A comparison of distance to the site's neighbours, density of states near the Fermi level and change in volume per atom among point defects in crystals that contain silicon

Here we give the distance to the site's neighbours, density of states near the Fermi level and change in volume per atom for 16 point defects in crystals that contain silicon. These are calculated values, obtained with HSE06 in the unnamed plane-wave code.

| crystal | crystal structure | defect | mean distance to neighbours (Å) | DOS within 0.4 eV of the Fermi level (states/eV per atom) | change in volume (%) |
|---|---|---|---|---|---|
| BaSi2 | CdI2 type | 16.7% Sc | 3.0348 | 0.21 | -5.44 |
| ZrCo2Si2 | I4/mmm | Na-doped, cell of 25 atoms | 2.9640 | 0.28 | 0.99 |
| Hf5Si3 | P6_3/mcm | Ga-doped, cell of 32 atoms | 2.9094 | 0.35 | 0.49 |
| Ti5Si3 | P6_3/mcm | Sb-doped, cell of 48 atoms | 2.7931 | 0.42 | 1.21 |
| Hf3Si2 | P4/mbm | Ge-doped, cell of 30 atoms | 2.7634 | 0.51 | 0.36 |
| PtSi | Pnma | 6.25% Zr | 2.7571 | 0.23 | 1.33 |
| Sc2AlSi2 | P4/mbm | Tl-doped, cell of 30 atoms | 2.7480 | 0.29 | 1.53 |
| Pt2Si | P-62m | 5.56% Ni | 2.7195 | 0.14 | -0.91 |
| Pd2Si | P-62m | Sb-doped, cell of 27 atoms | 2.7079 | 0.14 | 2.54 |
| WSi2 | I4/mmm | Sc-doped, cell of 27 atoms | 2.6645 | 0.15 | 1.81 |
| YSi2 | I4_1/amd | Sb-doped, cell of 54 atoms | 2.6536 | 0.33 | 1.99 |
| Cr3Si | Pm-3n | Cu-doped, cell of 32 atoms | 2.6063 | 0.49 | 0.64 |
| FeCo2Si | Heusler | Sn-doped, cell of 32 atoms | 2.5354 | 0.11 | 2.63 |
| Co3Si | P6_3/mmc | Sb-doped, cell of 24 atoms | 2.5089 | 0.51 | 3.37 |
| Mg2Pd3Si | R-3m | Ge-doped, cell of 24 atoms | 2.5072 | 0.19 | 0.92 |
| FeSi | CsCl type | Sb-doped, cell of 32 atoms | 2.4377 | 0.32 | 3.83 |

We see no consistent pattern linking distance to the site's neighbours to density of states near the Fermi level among these crystals. Ge-doped Hf3Si2 and Tl-doped Sc2AlSi2 have nearly the same distance to the site's neighbours (2.7634 Å and 2.7480 Å), but their density of states near the Fermi level differs clearly: 0.51 states/eV per atom against 0.29 states/eV per atom.